**Films that contain manganese: calculated maximum atomic spin moment and density of states near the Fermi level**

This table gathers calculated values of the maximum atomic spin moment and density of states near the Fermi level for 6 films that contain manganese. All of them come from PW91 calculations run in VASP. The structures used here were relaxed beforehand with PBEsol, a separate method from the one used for the properties.

| crystal | crystal structure | film | max. spin moment of an atom (μB) | DOS within 0.2 eV of the Fermi level (states/eV per atom) |
|---|---|---|---|---|
| Mn2NiSi(100) | I-4m2 | 5.4 Å | 3.5 | 1.1 |
| NbMnAs2(11-20) | P-3m1 | 6.8 Å | 3.4 | 0.9 |
| MnCoP(010) | Pnma | 6.8 Å | 3.1 | 0.7 |
| MnAl2ReSn2(001) | P-4m2 | 18.3 Å | 2.7 | 0.4 |
| TiMnGa2(110) | Pmmm | 8.8 Å | 2.6 | 0.9 |
| Ta2MnB6(11-20) | – | 9 Å, Mn at the surface | 2.5 | 0.3 |

As a broad tendency, the crystals with a higher density of states near the Fermi level are also the ones with a larger maximum atomic spin moment, though not in every case. A counterexample appears with TiMnGa2(110) and MnCoP(010): with 0.9 states/eV per atom against 0.7 states/eV per atom, TiMnGa2(110) has the higher density of states near the Fermi level, and still its maximum atomic spin moment is smaller, at 2.6 μB compared with 3.1 μB. The largest maximum atomic spin moment in this set belongs to Mn2NiSi(100) (3.5 μB), and the smallest maximum atomic spin moment belongs to Ta2MnB6(11-20) (2.5 μB).